# Results for point defects in crystals that contain silicon: gap between filled and empty levels and maximum atomic spin moment

Below: gap between filled and empty levels and maximum atomic spin moment for 11 point defects in crystals that contain silicon, as calculated with HSE03 in VASP 6.6.1. The calculations started from structures already relaxed with PBEsol.

```
crystal	crystal structure	defect	gap between filled and empty levels (eV)	max. spin moment of an atom (μB)
Si3Ge3N8	P-6	C-doped, cell of 28 atoms	1.5	0.41
TiSiC2	P3m1	P-doped, cell of 36 atoms	0.0	0.17
SiO2	Ima2	12.5% N	2.6	0.57
HfSiO4	F-43m	Ag-doped, cell of 24 atoms	0.5	0.22
Si	Cmcm	Si vacancy (site 2 of 3), cell of 59 atoms	0.2	0.00
Si3N4	I-43d	Ga-doped, cell of 28 atoms	0.0	0.08
Mg2SiGeN4	Pc	Mg vacancy (site 1 of 2), cell of 31 atoms	0.1	0.46
SnSiO4	P-42_1m	Nb-doped, cell of 24 atoms	1.9	0.78
Si5GeN8	Pm	N vacancy (site 1 of 8), cell of 27 atoms	0.8	0.23
Si2GeN4	P2_1/m	Ga-doped, cell of 28 atoms	0.0	0.27
MgSiN2	Pna2_1	25% Al	0.0	0.16
```

The mean gap between filled and empty levels was 1.7 eV among the 3 crystals that contain oxygen and 0.3 eV among the rest. A larger gap between filled and empty levels tended to go with a larger maximum atomic spin moment in this table. One case ran the other way: the Si vacancy in Si, with the larger gap between filled and empty levels (0.2 eV against 0.0 eV for Ga-doped Si2GeN4), had a maximum atomic spin moment of 0.00 μB, smaller than the 0.27 μB of Ga-doped Si2GeN4.